Calculations with revTPSS in VASP give the densities of states near the Fermi level for the 10 crystals that contain platinum in the table below. The atomic positions and cell shapes come from an earlier relaxation with PBEsol. We include the mean atomic mass for reference. It comes from the chemical formula, not from the calculations.

| crystal | structure | mean atomic mass (u) | DOS within 0.2 eV of the Fermi level (states/eV per atom) |
|---|---|---|---|
| VNi2PtSi4 | Pm | 59.5 | 0.482 |
| NbNi2PtSi4 | Pm | 64.7 | 0.411 |
| TaNi2PtSi4 | Pm | 75.7 | 0.381 |
| NiPdPt2Si4 | Pm | 83.5 | 0.275 |
| CoPdPt2Si4 | Pm | 83.5 | 0.272 |
| PdPt2IrSi4 | Pm | 100.1 | 0.235 |
| Fe2Ni3Pt3 | P4mm | 109.1 | 0.803 |
| Fe2NiPt2 | I4mm | 112.1 | 0.840 |
| Pt4Si3Ge | Pm | 117.2 | 0.233 |
| MnFePd3Pt3 | P2/m | 126.9 | 0.746 |

- The density of states near the Fermi level is highest for Fe2NiPt2, at 0.840 states/eV per atom, and lowest for Pt4Si3Ge, at 0.233 states/eV per atom.
- If we sort the crystals by mean atomic mass, their density of states near the Fermi level follows no clear pattern.
- The series VNi2PtSi4 0.482 states/eV per atom, NbNi2PtSi4 0.411 states/eV per atom, TaNi2PtSi4 0.381 states/eV per atom differs in one element only, taken from successive rows of one group. The density of states near the Fermi level falls at every step.
- Splitting the table in two, we find a mean density of states near the Fermi level of 0.796 states/eV per atom for the 3 crystals that contain iron and of 0.327 states/eV per atom for the rest.